Below are formation energies of 10 crystals of space group R-3m. None of the values is measured. They were computed in Quantum ESPRESSO with PBEsol. The mean atomic mass column needs no calculation. The formula alone fixes it.

| crystal | mean atomic mass (u) | formation energy (eV/atom) |
|---|---|---|
| Au4Pt | 196.6 | 0.008 |
| PdPt3 | 172.9 | -0.016 |
| AgAu4 | 179.2 | -0.020 |
| TiSnN2 | 48.6 | -0.599 |
| Ru5Si4Ge | 69.0 | -0.623 |
| HfNb6N7 | 59.6 | -1.313 |
| HfV3N4 | 48.4 | -1.330 |
| Li2VCo3O8 | 26.4 | -1.668 |
| NaLaS2 | 56.5 | -1.874 |
| Ba3As2O8 | 53.1 | -2.309 |

- Sorting by formation energy roughly sorts by mean atomic mass too. The crystals with a higher formation energy mostly show a higher mean atomic mass.
- Compare TiSnN2 with HfNb6N7. The formation energy of TiSnN2 is higher, at -0.599 eV/atom against -1.313 eV/atom. The mean atomic mass of TiSnN2 is lower, at 48.6 u against 59.6 u. This breaks the trend.
- The highest formation energy belongs to Au4Pt, at 0.008 eV/atom. The lowest belongs to Ba3As2O8, at -2.309 eV/atom.